Formation energy, bulk modulus, lattice parameter a and Debye temperature of crystals of space group F-43m that contain sulfur: calculated values

The table lists 17 crystals of space group F-43m that contain sulfur together with their formation energy, bulk modulus, lattice parameter a and Debye temperature. All values were calculated with MACE-MPA-0 in MACE.

\begin{tabular}{lrrrr}
\hline
crystal & formation energy (eV/atom) & bulk modulus (GPa) & a (Å) & elastic Debye temperature (K) \\
\hline
BaSnSO6 & -1.36 & 119.7 & 7.741 & 559.2 \\
MgZnAl4S8 & -1.10 & 90.5 & 10.162 & 469.9 \\
FeCo4CuS8 & -0.42 & 131.4 & 9.359 & 464.0 \\
FeNi4CuS8 & -0.33 & 109.6 & 9.471 & 425.6 \\
MgAl4CdS8 & -1.07 & 83.2 & 10.294 & 407.8 \\
LiCr4AlS8 & -0.86 & 82.6 & 10.048 & 405.5 \\
Cr4InCuS8 & -0.66 & 81.7 & 10.139 & 375.8 \\
ZnCr4FeS8 & -0.64 & 67.6 & 10.005 & 367.0 \\
InMo4S8 & -0.73 & 95.2 & 9.954 & 366.7 \\
MgSc4ZnS8 & -1.69 & 71.1 & 10.634 & 366.1 \\
Al4FeHgS8 & -0.80 & 84.4 & 10.216 & 365.9 \\
MgTi4ZnS8 & -1.27 & 85.5 & 10.232 & 360.0 \\
Be4TeS7 & -0.47 & 47.2 & 9.892 & 356.6 \\
Cr4AlAuS8 & -0.70 & 89.0 & 10.114 & 343.3 \\
Zn8SeS6O & -0.84 & 69.2 & 10.761 & 328.4 \\
ZnIn4CdS8 & -0.61 & 67.2 & 10.856 & 268.8 \\
BaPbSO6 & -1.25 & 31.8 & 8.451 & 214.8 \\
\hline
\end{tabular}

Look at the column for the Debye temperature. Its largest entry, 559.2 K, is that of BaSnSO6. Its smallest entry, 214.8 K, is that of BaPbSO6. Next we compare the bulk modulus with the Debye temperature. Crystals with a higher bulk modulus mostly have a higher Debye temperature as well. An example against the trend is Cr4AlAuS8 compared with ZnCr4FeS8. With 89.0 GPa against 67.6 GPa, Cr4AlAuS8 has the higher bulk modulus. Its Debye temperature, however, is lower: 343.3 K against 367.0 K. We find the same kind of exception for InMo4S8 and MgAl4CdS8. Here InMo4S8 has the higher bulk modulus, 95.2 GPa compared with 83.2 GPa. Its Debye temperature should then follow the tendency. Instead, the Debye temperature of InMo4S8 is lower, at 366.7 K compared with 407.8 K for MgAl4CdS8.